Densities of states near the Fermi level across crystals that contain nitrogen

The table lists the densities of states near the Fermi level of 18 crystals that contain nitrogen, calculated with PBEsol in GPAW. Unlike the other columns, the mean atomic mass follows directly from the formula.

| crystal | structure | DOS within 0.2 eV of the Fermi level (states/eV per atom) | mean atomic mass (u) |
|---|---|---|---|
| TiN | P6_3/mmc | 0.559 | 30.94 |
| HfRuWN3 | I4mm | 0.519 | 84.24 |
| V4C3N | Pm-3m | 0.588 | 31.73 |
| In3Au3Sb2N2 | P4mm | 0.414 | 120.69 |
| ZrHf3N4 | P-6m2 | 0.258 | 85.34 |
| AlSn3N | Pm-3m | 0.488 | 79.42 |
| HfNbV2N4 | P-6m2 | 0.283 | 53.66 |
| SnPbNCl | R3m | 0.208 | 93.84 |
| WMoN2 | P4/mmm | 0.663 | 76.95 |
| Zr2TiNbN4 | Pmmm | 0.390 | 47.41 |
| Cd3BN3 | P4/mmm | 0.080 | 55.72 |
| CrWMo2N4 | P3m1 | 0.502 | 60.47 |
| HfCr2CN2 | I4/mmm | 0.660 | 53.75 |
| Al2InAsN2 | P3m1 | 0.139 | 45.29 |
| Hf2TiCN2 | Imm2 | 0.314 | 74.15 |
| ZrTiNbN3 | P3m1 | 0.397 | 45.67 |
| Zr2Ti2NbN5 | Immm | 0.401 | 44.11 |
| CdGeN2 | R3m | 0.122 | 53.26 |

There is no evident relation between mean atomic mass and density of states near the Fermi level in these data. For HfRuWN3 and ZrHf3N4, the mean atomic mass is close (84.24 u, 85.34 u), while the density of states near the Fermi level is not (0.519 states/eV per atom, 0.258 states/eV per atom). WMoN2 has the highest density of states near the Fermi level in the table (0.663 states/eV per atom), and Cd3BN3 has the lowest (0.080 states/eV per atom).